Results for crystals that contain magnesium: density and volume per atom

Below you will find density and volume per atom of 11 crystals that contain magnesium. The numbers come from PBE calculations run in VASP. Keep in mind that the mean atomic mass is taken from the formula rather than calculated.

```
crystal      structure  density (g/cm³)  volume per atom (Å³)  mean atomic mass (u)
MgZn2O3           P3m1            4.569                  12.3                 33.84
MgHf2           P6/mmm            9.624                  21.9                127.10
MgCd2Se3          P3m1            4.661                  28.9                 81.01
Mg2AlCoC6N6      Fm-3m            1.876                  16.1                 18.16
DyMgF             Pmmn            5.464                  20.9                 68.60
Mg2GaO3          P-3m1            4.401                  10.5                 27.72
Mg4S            I4/mmm            1.858                  23.1                 25.86
Mg8O7             Imm2            3.177                  10.7                 20.43
Mg3H          P6_3/mcm            1.780                  17.2                 18.48
MgBe2S3         P4/mmm            1.841                  20.8                 23.08
MgSi3N2           R-3m            2.808                  13.5                 22.76
```

In most cases a higher density goes along with a higher mean atomic mass. Mg8O7 and Mg4S are a case where it does not hold. Mg8O7 has 3.177 g/cm³ for density and Mg4S has 1.858 g/cm³, yet the mean atomic mass of Mg8O7 is lower, at 20.43 u against 25.86 u. For Mg4S, the larger volume per atom (23.1 Å³, versus 10.7 Å³ for Mg8O7) is what makes it less dense, even though its atoms are heavier on average. A further case is Mg2AlCoC6N6. With 1.876 g/cm³, it has the higher density compared with 1.841 g/cm³ for MgBe2S3, yet its mean atomic mass of 18.16 u is lower than the 23.08 u found for MgBe2S3. MgHf2 comes out on top for density with 9.624 g/cm³, while Mg3H sits at the bottom with 1.780 g/cm³.